# A table of volume per atom, formation energy, band gap and density for crystals that contain sulfur

Here we summarize LDA calculations in CP2K 2026.2 of the volume per atom, formation energy, band gap and density for 11 crystals that contain sulfur.

| crystal | volume per atom (Å³) | formation energy (eV/atom) | band gap (eV) | density (g/cm³) |
|---|---|---|---|---|
| In4CdAs4S (R3m) | 27.0 | -0.2921 | 0.0 | 5.5 |
| Zn3CdS4 (P4mm) | 20.0 | -0.2700 | 0.0 | 4.5 |
| SnS (rock salt) | 23.1 | -0.4812 | 0.0 | 5.4 |
| Hg4Se3S (Cm) | 27.3 | -0.2097 | 0.0 | 8.2 |
| FeS2 (Pa-3) | 12.4 | -0.8821 | 0.2 | 5.4 |
| Ga4TeSeS2 (P3m1) | 23.5 | -0.5557 | 0.3 | 4.8 |
| Cd2SeS (I2_12_12_1) | 25.9 | -0.5970 | 0.6 | 5.4 |
| Mg2Zn2TeS3 (Amm2) | 22.7 | -0.9731 | 0.8 | 3.7 |
| Ga2SeS (Cm) | 22.2 | -0.6646 | 1.1 | 4.7 |
| MgCd2S3 (Imm2) | 23.7 | -0.9256 | 1.5 | 4.0 |
| Na3YIn2S6 (C2/m) | 20.6 | -1.3408 | 1.9 | 3.9 |

Of all the crystals listed, Hg4Se3S has the highest formation energy (-0.2097 eV/atom) and Na3YIn2S6 the lowest (-1.3408 eV/atom). On the whole, a higher formation energy goes with a smaller band gap, but not in every case. One exception is Cd2SeS, with a formation energy of -0.5970 eV/atom and a band gap of 0.6 eV, compared with FeS2, with a formation energy of -0.8821 eV/atom and a band gap of 0.2 eV. Its formation energy is higher, but its band gap is larger.